Table: substitution energy, distance to the site's neighbours and change in volume per atom of indium-doped crystals that contain silicon

Calculated substitution energy, distance to the site's neighbours and change in volume per atom for 12 indium-doped crystals that contain silicon are tabulated here. Method: SevenNet-0, program: SevenNet.

```
crystal    crystal structure                      defect  substitution energy (eV)  mean distance to neighbours (Å)  change in volume (%)
Si5Sn3                   R3m  In-doped, cell of 32 atoms                       0.3                           2.6456                  0.14
Si7Ge                     R3  In-doped, cell of 32 atoms                       0.4                           2.6627                  1.00
Si9Ge                    R3m  In-doped, cell of 30 atoms                       0.6                           2.5638                  1.78
NiSi2               fluorite  In-doped, cell of 24 atoms                       0.6                           2.4757                  2.58
Zr3Cu4Si2              P-62m  In-doped, cell of 27 atoms                       2.0                           2.5960                  2.00
Ge2SiN4                   Pm  In-doped, cell of 42 atoms                       2.3                           2.0765                  2.65
Si2GeN4                   Pm  In-doped, cell of 28 atoms                       3.0                           2.0596                  3.87
CoSi               CsCl type  In-doped, cell of 32 atoms                       3.5                           2.7026                  6.99
Si5GeN8                 R-3m  In-doped, cell of 56 atoms                       3.9                           2.0738                  2.92
Si3N4                  I-43d  In-doped, cell of 28 atoms                       4.4                           2.1109                  4.96
Al2SiO5                 Pnma  In-doped, cell of 32 atoms                       4.8                           2.0026                  2.84
Mg2SiGeO6                 R3  In-doped, cell of 40 atoms                       5.2                           2.1408                  4.71
```

Of all entries, In-doped Mg2SiGeO6 has the highest substitution energy at 5.2 eV, while In-doped Si5Sn3 has the lowest at 0.3 eV. The change in volume per atom and the substitution energy tend to rise together, with some exceptions. Not every pair follows this. For In-doped CoSi the change in volume per atom is 6.99 %, for In-doped Al2SiO5 it is 2.84 %, yet the substitution energy of In-doped CoSi, at 3.5 eV, is lower than the 4.8 eV of In-doped Al2SiO5.

Neutral defects only, with the pure elements as the source and sink of atoms.